# Computed density of states near the Fermi level, work function and surface energy across films with (0001) faces

For this screening we calculated the density of states near the Fermi level, work function and surface energy of 15 films with (0001) faces using PBE as implemented in Quantum ESPRESSO, and the results are collected in the table.

\begin{tabular}{lrrrrr}
\hline
crystal & crystal structure & film & DOS within 0.2 eV of the Fermi level (states/eV per atom) & work function (eV) & surface energy (J/m²) \\
\hline
In(0001) & R-3m & 22.7 Å & 0.512 & 3.83 & 0.3 \\
Li(0001) & hcp & 5.1 Å & 0.535 & 3.37 & 0.5 \\
Ga2InAu2(0001) & P6\_3/mmc & 6.6 Å & 0.403 & 4.07 & 0.6 \\
Ag(0001) & hcp & 9.6 Å & 0.306 & 4.51 & 0.7 \\
La3Y(0001) & P6\_3/mmc & 9.0 Å & 2.502 & 3.17 & 0.8 \\
ZnIr2Si2(0001) & P-3m1 & 16.5 Å & 0.351 & 5.06 & 1.3 \\
Ti2O3(0001) & R-3c & 7.0 Å & 1.259 & 3.18 & 1.5 \\
TiPd3(0001) & P6\_3/mmc & 6.8 Å & 0.499 & 4.94 & 1.6 \\
AlCo2Si2(0001) & P-3m1 & 18.5 Å & 0.283 & 4.91 & 1.6 \\
Zr(0001) & P6/mmm & 11.5 Å & 1.232 & 3.33 & 2.0 \\
NbSi2(0001) & P6\_422 & 8.8 Å & 0.793 & 4.00 & 2.2 \\
TaSi2(0001) & P6\_222 & 8.8 Å & 0.761 & 4.20 & 2.3 \\
Ru(0001) & hcp & 10.6 Å & 1.194 & 4.94 & 2.7 \\
Fe4Co(0001) & R-3m & 8.2 Å & 0.897 & 3.84 & 2.8 \\
NbMo2(0001) & CdI2 type & 14.0 Å & 0.819 & 3.90 & 3.1 \\
\hline
\end{tabular}

At the top of the range, the work function of ZnIr2Si2(0001) is largest, at 5.06 eV. At the bottom sits La3Y(0001), with 3.17 eV. On the whole, the work function and the density of states near the Fermi level run against each other: where the work function is larger, the density of states near the Fermi level tends to be lower. An exception to this trend shows up with Ru(0001) and In(0001). Although Ru(0001) has the larger work function of the two (4.94 eV against 3.83 eV), its density of states near the Fermi level is higher, at 1.194 states/eV per atom against 0.512 states/eV per atom.